## Calculated band gap, mean nearest-neighbour distance and effective hole mass of crystals that contain lithium

The table below lists band gap, mean nearest-neighbour distance and effective hole mass for 8 crystals that contain lithium, all calculated at the PBEsol+D3(BJ) level with GPAW.

```
crystal	band gap (eV)	mean nearest-neighbour distance (Å)	hole mass (mₑ)
LiZnSb (half-Heusler)	0.734	2.68	0.1
Li2Ga2TeSe3 (C2)	2.063	2.45	0.4
Li2Ga2TeS3 (C2)	2.533	2.35	0.5
LiICl2 (R-3m)	1.364	2.35	1.2
Na3Li5O4 (P-43m)	3.559	2.11	1.6
LiAlC (half-Heusler)	0.714	2.11	0.4
LiGaO2 (R-3m)	3.939	2.04	1.5
Li2CdGeO4 (C2/m)	2.039	1.98	1.4
```

Among these crystals, Na3Li5O4 has the largest effective hole mass (1.6 mₑ) and LiZnSb the smallest (0.1 mₑ). As a rule, a larger mean nearest-neighbour distance goes along with a smaller effective hole mass in this table. For LiICl2 and LiAlC, things go the other way: LiICl2 leads in mean nearest-neighbour distance with 2.35 Å against 2.11 Å, but its effective hole mass is larger, at 1.2 mₑ compared with 0.4 mₑ. One more exception appears for Na3Li5O4 and Li2CdGeO4. Even though Na3Li5O4 has the larger mean nearest-neighbour distance, 2.11 Å versus 1.98 Å for Li2CdGeO4, the effective hole mass of Na3Li5O4 is larger, with 1.6 mₑ versus 1.4 mₑ. Taking the 3 crystals that contain oxygen separately, their mean effective hole mass is 1.5 mₑ, and that of the others 0.5 mₑ.